## Computed change in volume per atom, substitution energy and distance to the site's neighbours of selected bismuth-doped crystals

The following entries cover 12 bismuth-doped crystals. Their change in volume per atom, substitution energy and distance to the site's neighbours are calculated values, obtained with MACE-MPA-0 in MACE 0.3.16.

| crystal | crystal structure | defect | change in volume (%) | substitution energy (eV) | mean distance to neighbours (Å) |
|---|---|---|---|---|---|
| CdSnP2 | R3m | Bi-doped, cell of 28 atoms | 1.5 | 0.53 | 2.8158 |
| Ge7Sn | P3m1 | Bi-doped, cell of 32 atoms | 0.8 | 0.63 | 2.7089 |
| VCo2Sn | Heusler | Bi-doped, cell of 32 atoms | 1.5 | 1.66 | 2.6475 |
| SiGe | P6_3mc | Bi-doped, cell of 32 atoms | 1.8 | 1.22 | 2.6463 |
| HfTiBN | R3m | Bi-doped, cell of 28 atoms | 2.5 | 5.62 | 2.4818 |
| AlB2Sb2As | P3m1 | Bi-doped, cell of 24 atoms | 0.6 | 0.74 | 2.3887 |
| WN | WC type | Bi-doped, cell of 36 atoms | 2.8 | 5.79 | 2.3424 |
| HfSiO4 | I4_1/amd | Bi-doped, cell of 36 atoms | 2.8 | 8.75 | 2.3253 |
| Re2PbO6 | R-3m | Bi-doped, cell of 27 atoms | 2.9 | 1.02 | 2.3020 |
| MgTiB2O6 | R-3 | Bi-doped, cell of 40 atoms | 5.5 | 5.90 | 2.2987 |
| SnO2 | P4_2/mnm | Bi-doped, +3% biaxial strain in the (001) plane, cell of 24 atoms | 1.9 | 2.31 | 2.2161 |
| Mg2As2O7 | C2/m | Bi-doped, cell of 33 atoms | 3.1 | 2.74 | 2.0263 |

A higher substitution energy generally goes with a larger change in volume per atom in this table, with some exceptions. One exception is Bi-doped HfTiBN: its substitution energy of 5.62 eV is higher than the 1.02 eV of Bi-doped Re2PbO6, but its change in volume per atom, 2.5 %, is smaller than that of Bi-doped Re2PbO6, 2.9 %. Bi-doped WN and Bi-doped MgTiB2O6 have almost the same substitution energy (5.79 eV and 5.90 eV), but their changes in volume per atom differ clearly: 2.8 % against 5.5 %.

The defects are neutral, and their energies are for atoms exchanged with the pure elements.